### Table of maximum atomic spin moment, density and mean nearest-neighbour distance for crystals of three elements

Ran 6 crystals of three elements in VASP 6.6.1 with LDA+U. The table lists the resulting maximum atomic spin moment, density and mean nearest-neighbour distance.

```
crystal                max. spin moment of an atom (μB)  density (g/cm³)  mean nearest-neighbour distance (Å)
DyPtBi (half-Heusler)                             4.837           13.030                                2.862
LiTiTe2 (P-3m1)                                   0.907            5.709                                2.816
BaMnO3 (P6_3/mmc)                                 2.946            6.032                                2.080
SrMnO3 (P6_3/mmc)                                 2.935            5.332                                2.045
MnNiF4 (Cmmm)                                     4.673            4.651                                1.966
CrNiF4 (Cmmm)                                     3.837            4.636                                1.943
```

Density runs from 4.636 g/cm³ for CrNiF4 up to 13.030 g/cm³ for DyPtBi. Most crystals here follow one pattern. The larger the mean nearest-neighbour distance, the higher the density. A few break it. Compare LiTiTe2 and BaMnO3. LiTiTe2 has the larger mean nearest-neighbour distance, 2.816 Å against 2.080 Å. But its density is lower, 5.709 g/cm³ against 6.032 g/cm³.